## Crystals of space group C2 and their computed density and volume per atom

For 14 crystals of space group C2, the following table gives the density and volume per atom. These values come from calculations with PET-OMat-S, carried out in UPET. While the other values are calculated, the mean atomic mass simply follows from the chemical formula of each crystal.

```
crystal      mean atomic mass (u)  density (g/cm³)  volume per atom (Å³)
Cd2Sn2As3P                   89.7             5.19                28.706
BaNaAgSnSe4                  87.8             4.85                30.091
Cu3SbTe2S2                   79.0             5.51                23.785
ZrHfSi2Ge2                   78.5             7.53                17.325
Ba4Si5Ge3                    75.6             4.65                26.991
Zr3HfSi6Ge2                  63.8             6.22                17.037
Zn2Ge2SbP3                   61.3             4.53                22.507
AlGaAsP                      50.7             3.79                22.212
HfTiO4                       48.4             6.18                13.006
Mg5Al3                       25.3             2.07                20.294
AlGa2P3O12                   25.1             3.05                13.644
Na4ZrCO6                     24.3             2.74                14.722
TiSi2O6                      22.2             2.39                15.429
Si2CO6                       18.2             2.84                10.681
```

A general trend links the two properties, in that a higher density usually comes with a higher mean atomic mass. Zr3HfSi6Ge2 and BaNaAgSnSe4 run against this tendency. Zr3HfSi6Ge2 has the higher density (6.22 g/cm³ against 4.85 g/cm³), while its mean atomic mass of 63.8 u is lower than the 87.8 u of BaNaAgSnSe4. Although the atoms of BaNaAgSnSe4 are heavier than those of Zr3HfSi6Ge2, BaNaAgSnSe4 has the lower density. What decides the matter is the volume per atom, which is 30.091 Å³ for BaNaAgSnSe4 and 17.037 Å³ for Zr3HfSi6Ge2. Because density is the mean atomic mass divided by this volume, the roomier arrangement wins out. A further exception is HfTiO4: its density of 6.18 g/cm³ is higher than the 4.65 g/cm³ of Ba4Si5Ge3, yet its mean atomic mass, 48.4 u, is lower than that of Ba4Si5Ge3, 75.6 u. The heavier atoms of Ba4Si5Ge3 would on their own raise its density, yet Ba4Si5Ge3 is still less dense than HfTiO4. This follows entirely from the space its atoms occupy: the volume per atom is 26.991 Å³, while that of HfTiO4 is 13.006 Å³. As density equals the mean atomic mass divided by the volume per atom, the greater volume outweighs the greater mass. The 3 crystals that contain hafnium have a mean density of 6.64 g/cm³, compared with 3.78 g/cm³ for the remaining ones. Of all the crystals in the table, ZrHfSi2Ge2 has the highest density, at 7.53 g/cm³, whereas Mg5Al3 has the lowest density, at 2.07 g/cm³.